We have now calculated the densities of states near the Fermi level for 14 crystals of space group P-6m2, using PBE in FLEUR MaX-R8.1, and the results are collected in the table. Before these calculations, we relaxed all structures with PBEsol. The mean atomic mass needs no calculation, since the formula fixes it.

| crystal | DOS within 0.2 eV of the Fermi level (states/eV per atom) | mean atomic mass (u) |
|---|---|---|
| Li6SeC | 0.102 | 16.6 |
| NbVN2 | 0.153 | 43.0 |
| Y2AlAs3 | 0.202 | 71.6 |
| Nb3MoN4 | 0.266 | 53.8 |
| Zr3HfN4 | 0.281 | 63.5 |
| TaNbCN | 0.490 | 75.0 |
| Ti4AlCdC2 | 0.514 | 44.4 |
| NiPd2RuGe2 | 0.549 | 86.3 |
| Y2Mg3In3 | 0.647 | 74.4 |
| Mn3Pt2Mo3 | 0.966 | 105.4 |
| BaY2Zr | 1.345 | 101.6 |
| Fe2CoNi | 1.398 | 57.3 |
| BaSc2Zr | 1.453 | 79.6 |
| BaLa2Zr | 1.483 | 126.6 |

At the top end of the density of states near the Fermi level column is BaLa2Zr (1.483 states/eV per atom), and at the bottom end is Li6SeC (0.102 states/eV per atom). As a rough rule here, the higher the density of states near the Fermi level, the higher the mean atomic mass. Compare Ti4AlCdC2 with Y2AlAs3. The density of states near the Fermi level is higher for Ti4AlCdC2 (0.514 states/eV per atom against 0.202 states/eV per atom), but the mean atomic mass of Ti4AlCdC2 is lower (44.4 u against 71.6 u). If we take only the 3 crystals that contain barium, their mean density of states near the Fermi level is 1.427 states/eV per atom, while the rest of the table averages 0.506 states/eV per atom. The series BaSc2Zr 1.453 states/eV per atom, BaY2Zr 1.345 states/eV per atom, BaLa2Zr 1.483 states/eV per atom changes one element down a group, but the density of states near the Fermi level goes up at some steps and down at others.